The formation energy, volume per atom and density given below for 16 crystals of two elements come from calculations with PBEsol in the unnamed plane-wave code. The mean atomic mass needs no calculation, as it follows from the formula alone.

\begin{tabular}{lrrrr}
\hline
crystal & mean atomic mass (u) & formation energy (eV/atom) & volume per atom (Å³) & density (g/cm³) \\
\hline
SnSe2 (Fd-3m) & 92 & -0.3437 & 26.429 & 5.79 \\
Ti3Ag (P6\_3/mmc) & 63 & 0.0833 & 16.541 & 6.31 \\
Cu2W (P6/mmm) & 104 & 0.3508 & 12.710 & 13.54 \\
Pb3Sb (Pmmm) & 186 & 0.0189 & 29.360 & 10.51 \\
WB4 (Immm) & 45 & -0.1615 & 8.452 & 8.92 \\
TlS (I4/mcm) & 118 & -0.2244 & 25.312 & 7.76 \\
La2Zn17 (R-3m) & 73 & -0.2686 & 15.917 & 7.63 \\
PtIr (WC type) & 194 & 0.1826 & 14.615 & 22.00 \\
FeSe2 (Pa-3) & 71 & -0.4493 & 15.326 & 7.72 \\
Ge7C (P3m1) & 65 & 0.3399 & 20.047 & 5.39 \\
Al5W (P6\_322) & 53 & -0.1591 & 15.148 & 5.82 \\
NbPt2 (Immm) & 161 & -0.7374 & 15.539 & 17.21 \\
Hg3P2 (Ia-3) & 133 & 0.1883 & 23.826 & 9.25 \\
Ge3P4 (P31c) & 49 & 0.1415 & 21.265 & 3.81 \\
SnC7 (P-43m) & 25 & 1.3058 & 7.963 & 5.29 \\
Al4Au (Ccce) & 61 & -0.1266 & 17.923 & 5.65 \\
\hline
\end{tabular}

We see no clear connection between the volume per atom and the formation energy among these crystals.